Calculated elastic constant C13, lattice parameter a and Debye temperature of crystals of space group P-4m2 that contain antimony

The table lists 11 crystals of space group P-4m2 that contain antimony with their elastic constant C13, lattice parameter a and Debye temperature. We calculate all values with MACE-MPA-0 in MACE 0.3.16.

```
crystal      C13 (GPa)  a (Å)  elastic Debye temperature (K)
In2SbAs          38.11  4.530                          192.4
In3AgSb2Se2      35.08  4.546                          166.5
Ga2SbP           48.16  4.082                          291.9
Al2SbP           56.19  4.108                          359.4
Al2SbAs          48.90  4.201                          299.0
AlIn2AuSb4       39.36  4.561                          159.0
GaInSb2          37.15  4.519                          204.7
AlIn2BSb4        44.80  4.299                          201.9
In2Au2SnSb       47.98  4.758                          110.1
Al2Ga2Sb3As      42.79  4.302                          259.9
InAuSb2          39.55  4.610                          108.4
```

Crystals with a higher Debye temperature mostly have a smaller lattice parameter a. An exception is Al2SbP against Ga2SbP. Its Debye temperature is higher (359.4 K against 291.9 K), yet its lattice parameter a is larger (4.108 Å against 4.082 Å). Group the crystals. Those that contain indium (7 of them) average 163.3 K in Debye temperature. The remaining ones average 302.5 K. At the top of the Debye temperature scale stands Al2SbP, with 359.4 K. At the bottom stands InAuSb2, with 108.4 K.